**Distance to the site's neighbours, change in volume per atom and substitution energy across arsenic-doped crystals**

Below are distance to the site's neighbours, change in volume per atom and substitution energy of 9 arsenic-doped crystals, calculated with MACE-MPA-0+D3(BJ) using MACE.

```
crystal    crystal structure                      defect  mean distance to neighbours (Å)  change in volume (%)  substitution energy (eV)
BiI                     C2/m  As-doped, cell of 24 atoms                            2.801                  -1.4                      0.33
SnSeS                   P3m1  As-doped, cell of 27 atoms                            2.722                  -0.7                      1.47
In3SbP2                 P3m1  As-doped, cell of 24 atoms                            2.667                   0.8                     -0.09
In2SeS                   R3m  As-doped, cell of 32 atoms                            2.610                   0.5                      1.45
GaInSeS                 P3m1  As-doped, cell of 32 atoms                            2.588                   0.8                      1.80
BaSi2                 P4_332  As-doped, cell of 24 atoms                            2.569                   0.7                     -0.43
WSe2                P6_3/mmc  As-doped, cell of 24 atoms                            2.543                   0.2                      1.07
LiCuAg6O4               I222  As-doped, cell of 24 atoms                            2.403                   3.6                      1.62
CuBiSCl2                Cmcm  As-doped, cell of 30 atoms                            2.314                   2.0                      1.34
```

The distance to the site's neighbours ranges from 2.314 Å for As-doped CuBiSCl2 to 2.801 Å for As-doped BiI. Crystals with a larger distance to the site's neighbours mostly have a smaller change in volume per atom. An exception: As-doped In3SbP2 has a larger distance to the site's neighbours than As-doped WSe2 (2.667 Å, 2.543 Å), and still its change in volume per atom is larger (0.8 %, 0.2 %).